For 9 crystals that contain carbon, the table gives the formation energy, mean nearest-neighbour distance and density as calculated with PBEsol in VASP.

| crystal | formation energy (eV/atom) | mean nearest-neighbour distance (Å) | density (g/cm³) |
|---|---|---|---|
| Zr2Hf3CN4 (Immm) | -1.8186 | 2.259 | 11.16 |
| Zr4Nb2C3N3 (P-3m1) | -1.3176 | 2.257 | 7.41 |
| Ta3Nb5C8 (P3m1) | -0.2256 | 2.256 | 10.10 |
| TaAlSiC (R3m) | -0.2357 | 2.240 | 7.90 |
| Hf2TiNb2C5 (I4mm) | -0.8474 | 2.198 | 9.58 |
| YbSiCO (P3m1) | -0.2522 | 1.944 | 6.39 |
| NbMoSi3C5 (P3m1) | 0.0454 | 1.927 | 4.83 |
| Si7PbC8 (R3m) | 0.0621 | 1.897 | 4.63 |
| VAlC2 (R3m) | 0.1772 | 1.890 | 3.63 |

Density and mean nearest-neighbour distance mostly rise together: a higher density usually means a larger mean nearest-neighbour distance. Compare Hf2TiNb2C5 and Zr4Nb2C3N3: the density of Hf2TiNb2C5 is higher (9.58 g/cm³ against 7.41 g/cm³), but its mean nearest-neighbour distance is smaller (2.198 Å against 2.257 Å). The 4 crystals that contain silicon have a mean density of 5.94 g/cm³, the others one of 8.38 g/cm³. Zr2Hf3CN4 tops the table in density with 11.16 g/cm³, while VAlC2 is at the bottom with 3.63 g/cm³.